## Comparing defect formation energy, outward shift of the neighbours and gap between filled and empty levels across point defects in crystals that contain indium

For 6 point defects in crystals that contain indium, we worked out the defect formation energy, outward shift of the neighbours and gap between filled and empty levels. The method was PBEsol, and the program was VASP. The table shows the values.

```
crystal,crystal structure,defect,defect formation energy (eV),mean outward shift of neighbours (Å),gap between filled and empty levels (eV)
AlInAsP,Pmm2,"P vacancy, cell of 31 atoms",3.184,-0.175,0.00
Al2GaInSb4,Pm,"Sb-on-Ga antisite, cell of 32 atoms",1.505,0.266,0.04
AlGa2InP4,P-4m2,"Ga-on-In antisite, cell of 32 atoms",-0.460,-0.135,1.37
In4As3P,R3m,"As vacancy (site 3 of 3), cell of 31 atoms",2.308,-0.199,0.00
In5Sb2As3,R3m,"As-on-Sb antisite (site 1 of 2), cell of 30 atoms",-0.325,-0.136,0.00
ScAl2In3N6,P3m1,"In vacancy (site 3 of 3), cell of 35 atoms",6.617,0.152,0.07
```

The outward shift of the neighbours and the gap between filled and empty levels tend to rise together. A crystal with a larger outward shift of the neighbours usually has a larger gap between filled and empty levels too. Compare the Sb-on-Ga antisite in Al2GaInSb4 with the Ga-on-In antisite in AlGa2InP4. The outward shift of the neighbours is larger for the Sb-on-Ga antisite in Al2GaInSb4 (0.266 Å) than for the Ga-on-In antisite in AlGa2InP4 (−0.135 Å). But the gap between filled and empty levels of the Sb-on-Ga antisite in Al2GaInSb4 (0.04 eV) is smaller than that of the Ga-on-In antisite in AlGa2InP4 (1.37 eV). The mean gap between filled and empty levels is 0.00 eV for the 3 crystals that contain arsenic. It is 0.49 eV for the other crystals.

The defects carry no charge. Their energies count atoms as exchanged with the pure elements.